Calculated refractive index, maximum zone-centre phonon frequency without LO shift and minimum direct gap of crystals that contain chlorine

We calculated the refractive index, maximum zone-centre phonon frequency without LO shift and minimum direct gap of 12 crystals that contain chlorine at the PBEsol level with VASP 6.6.1. The values are listed in the table below.

```
crystal,structure,long-wavelength refractive index,"max. phonon at Γ, no LO shift (cm⁻¹)",minimum direct gap (eV)
Li2SnBr4Cl2,I4/mmm,1.913,320.95,1.380
TlBiCl4,Cmmm,2.037,253.69,1.583
Ag5PS4Cl2,Amm2,2.631,498.73,1.611
CsS3Cl,R3m,1.891,511.61,1.764
Cs2AgSbCl6,Fm-3m,2.201,268.92,2.260
Tl2SnCl6,Fm-3m,2.014,305.92,2.297
NaInBrCl,P4mm,2.223,155.81,2.413
K2LaAgCl6,Fm-3m,1.752,298.97,3.625
Rb3BrCl2,P-3m1,1.570,146.46,4.425
K3BrCl2,P-3m1,1.571,176.25,4.529
CsClO3,Pnma,1.522,948.57,5.557
Li3Cl2F,I4/mmm,1.654,525.95,6.206
```

The values of refractive index span the interval between 1.522, for CsClO3, and 2.631, for Ag5PS4Cl2. There is a general tendency for the refractive index to decrease as the minimum direct gap increases.

A comparison of NaInBrCl and Li2SnBr4Cl2 runs against this tendency. NaInBrCl has the larger minimum direct gap of the two (2.413 eV against 1.380 eV), while its refractive index (2.223) is higher than that of Li2SnBr4Cl2 (1.913). Another such case involves Tl2SnCl6 and CsS3Cl. Here Tl2SnCl6 has the larger minimum direct gap (2.297 eV versus 1.764 eV), whereas its refractive index (2.014) is higher than that of CsS3Cl (1.891). TlBiCl4 (1.583 eV) and Ag5PS4Cl2 (1.611 eV) differ little in minimum direct gap. Their refractive indices, 2.037 and 2.631, are however clearly distinct. A mean refractive index of 2.195 is found for the 3 crystals that contain silver, and a mean of 1.822 for all others.